For each of 10 crystals that contain nitrogen, the table gives the bulk modulus and volume per atom as calculated with MACE-MPA-0 in MACE.

```
crystal             bulk modulus (GPa)  volume per atom (Å³)
Al4Ga4As3PN4 (R3m)                  86                  16.5
GaIn2N3 (P3m1)                     122                  14.7
YIn2N3 (Immm)                      153                  13.6
Ta3Nb3CN2 (P3m1)                   270                  13.6
TiMoN (Imma)                       224                  12.2
AlGa2B3P3N3 (P31m)                 111                  12.1
MgGeN2 (P-6m2)                     155                  11.6
Sc2AlGa2N5 (R3m)                   215                  10.2
TiMo3C2N2 (P3m1)                   337                  10.2
TaVN2 (Imm2)                       315                  10.0
```

Where the bulk modulus is higher, the volume per atom is mostly smaller. For Ta3Nb3CN2 and MgGeN2 the order is different: Ta3Nb3CN2 has the higher bulk modulus (270 GPa versus 155 GPa), while its volume per atom (13.6 Å³) is larger than that of MgGeN2 (11.6 Å³). The volume per atom of Al4Ga4As3PN4 is the largest in the table, at 16.5 Å³, and that of TaVN2 the smallest, at 10.0 Å³. Such calculations cannot confirm that all of these crystals can be made. Some have so far existed only on paper.